## A table of net spin moment per atom, density of states near the Fermi level and degree of spin polarisation near the Fermi level for crystals of space group I4/mmm

Here we summarize PBE calculations in FLEUR of the net spin moment per atom, density of states near the Fermi level and degree of spin polarisation near the Fermi level for 9 crystals of space group I4/mmm. The crystal structures were relaxed beforehand with PBEsol.

| crystal | net moment per atom (μB) | DOS within 0.2 eV of the Fermi level (states/eV per atom) | degree of spin polarisation (%) |
|---|---|---|---|
| LiReBiSb | 0.042 | 0.7 | 5.1 |
| LuFe2Pb2 | 0.970 | 0.7 | 9.7 |
| Gd2BiO2 | 2.791 | 0.1 | 10.5 |
| VPd3 | 0.111 | 0.8 | 26.8 |
| Co2Cu2Ru | 0.631 | 1.0 | 32.5 |
| SrCo2P2 | 0.133 | 0.7 | 32.9 |
| SmFe2Pb2 | 2.135 | 2.5 | 76.8 |
| HoOs2Pb2 | 0.717 | 4.4 | 80.5 |
| Pr2CuO4 | 0.497 | 2.8 | 97.5 |

The density of states near the Fermi level and the degree of spin polarisation near the Fermi level tend to move in the same direction here, so crystals with a higher density of states near the Fermi level generally have a higher degree of spin polarisation near the Fermi level. One exception is LiReBiSb, with a density of states near the Fermi level of 0.7 states/eV per atom and a degree of spin polarisation near the Fermi level of 5.1 %, compared with Gd2BiO2, with a density of states near the Fermi level of 0.1 states/eV per atom and a degree of spin polarisation near the Fermi level of 10.5 %. Its density of states near the Fermi level is higher, but its degree of spin polarisation near the Fermi level is lower. In this table, HoOs2Pb2 has the highest density of states near the Fermi level, at 4.4 states/eV per atom, and Gd2BiO2 the lowest, at 0.1 states/eV per atom. Averaged over the 3 crystals that contain lead, the density of states near the Fermi level is 2.5 states/eV per atom. For the rest of the table it is 1.0 states/eV per atom.